This section reports density of states near the Fermi level and Fermi velocity of 14 crystals of four elements, computed with SCAN in VASP. All calculations used geometries relaxed beforehand with PBEsol. Unlike the other columns, the mean atomic mass is obtained from the formula and not computed.

```
crystal,mean atomic mass (u),DOS within 0.2 eV of the Fermi level (states/eV per atom),mean Fermi velocity (×10⁵ m/s)
ZrTaCN (R3m),74.55,0.282,7.876
TiWCN (R3m),64.43,0.308,6.775
InAgTeS (R3m),95.59,0.316,5.468
GaAgTeS (R3m),84.31,0.334,6.402
TiCrCN (R3m),31.47,0.346,4.004
ZnInNiBi (P3m1),111.97,0.373,8.219
FeCoNiPt (Pmmm),92.14,0.436,5.007
AlNiCuPt (P4mm),86.08,0.464,4.640
InCuPtPb (F-43m),145.16,0.545,7.366
TiNbSiC (R3m),45.22,0.553,4.516
AlCoNiCu (P4mm),52.04,0.560,4.046
AlNiCuRh (P4mm),63.03,0.668,3.125
AlNiRuMo (P4mm),70.67,0.703,3.874
MgNiAsCl (P-6m2),48.34,0.801,2.146
```

At the upper end of the density of states near the Fermi level range is MgNiAsCl with 0.801 states/eV per atom. At the lower end is ZrTaCN with 0.282 states/eV per atom. A higher density of states near the Fermi level mostly goes with a lower Fermi velocity in this set. A counterexample is InCuPtPb against TiCrCN: its density of states near the Fermi level is higher (0.545 states/eV per atom against 0.346 states/eV per atom), but its Fermi velocity of 7.366 ×10⁵ m/s is higher than the 4.004 ×10⁵ m/s of TiCrCN. The same inconsistency appears for ZnInNiBi relative to TiWCN. ZnInNiBi has the higher density of states near the Fermi level (0.373 states/eV per atom vs. 0.308 states/eV per atom), whereas its Fermi velocity is higher (8.219 ×10⁵ m/s vs. 6.775 ×10⁵ m/s).